## Crystals of space group R3m compared by mean nearest-neighbour distance, density and band gap

Using r2SCAN+rVV10 in the unnamed plane-wave code, we obtained the mean nearest-neighbour distance, density and band gap of 8 crystals of space group R3m. The table shows them. The column for mean atomic mass is derived from the formula rather than calculated.

| crystal | mean atomic mass (u) | mean nearest-neighbour distance (Å) | density (g/cm³) | band gap (eV) |
|---|---|---|---|---|
| Si7GeC8 | 23 | 1.889 | 3.6 | 1.68 |
| MoS2 | 53 | 2.404 | 4.9 | 1.02 |
| Si7Sn3 | 55 | 2.444 | 3.8 | 0.28 |
| MoSe2 | 85 | 2.528 | 6.8 | 1.00 |
| In4SeS3 | 79 | 2.553 | 4.9 | 1.05 |
| ZnSiSb2 | 84 | 2.575 | 5.1 | 0.00 |
| MoTe2 | 117 | 2.721 | 7.5 | 0.92 |
| NbTe2 | 116 | 2.799 | 7.1 | 0.00 |

The band gap largely runs against the mean nearest-neighbour distance. Crystals with a larger mean nearest-neighbour distance mostly show a smaller band gap. An exception is In4SeS3. Its mean nearest-neighbour distance of 2.553 Å is larger than the 2.444 Å of Si7Sn3. Its band gap of 1.05 eV is larger than the 0.28 eV of Si7Sn3.